For 12 crystals of space group Amm2 that contain oxygen, formation energy, density of states near the Fermi level, density and mean nearest-neighbour distance were computed at the PBE level with SIESTA, as listed below.

| crystal | formation energy (eV/atom) | DOS within 0.2 eV of the Fermi level (states/eV per atom) | density (g/cm³) | mean nearest-neighbour distance (Å) |
|---|---|---|---|---|
| MoSiO5 | -1.91 | 0.2 | 4.2 | 1.83 |
| LiCuO4 | -0.20 | 0.7 | 3.8 | 1.87 |
| TiWO5 | -2.54 | 0.1 | 5.6 | 1.89 |
| IrMoO5 | -1.31 | 0.3 | 6.6 | 1.90 |
| CoAgO4 | -0.11 | 0.8 | 5.9 | 1.97 |
| CuAuO4 | 0.16 | 0.7 | 7.8 | 1.98 |
| NiAgO4 | -0.02 | 0.6 | 6.0 | 1.99 |
| CuAgO4 | 0.21 | 0.8 | 6.0 | 2.02 |
| BaSrCu2O4 | -1.80 | 0.2 | 5.4 | 2.08 |
| BaCu2PbO4 | -1.31 | 0.2 | 6.9 | 2.10 |
| Ba2TiRuO6 | -2.54 | 0.4 | 6.6 | 2.14 |
| ZrHfS3O | -1.97 | 0.0 | 5.3 | 2.33 |

The formation energy and the density of states near the Fermi level tend to increase together across the table. Compare BaSrCu2O4 with Ba2TiRuO6: formation energy -1.80 eV/atom and -2.54 eV/atom, density of states near the Fermi level 0.2 states/eV per atom and 0.4 states/eV per atom. Here the higher formation energy comes with the lower density of states near the Fermi level.

CuAuO4 and CoAgO4 also go against the tendency. The formation energy of CuAuO4 is higher, 0.16 eV/atom compared with -0.11 eV/atom, while the density of states near the Fermi level of CuAuO4 is lower, 0.7 states/eV per atom compared with 0.8 states/eV per atom for CoAgO4. 3 entries contain silver. Their density of states near the Fermi level averages 0.7 states/eV per atom, compared with 0.3 states/eV per atom for the others.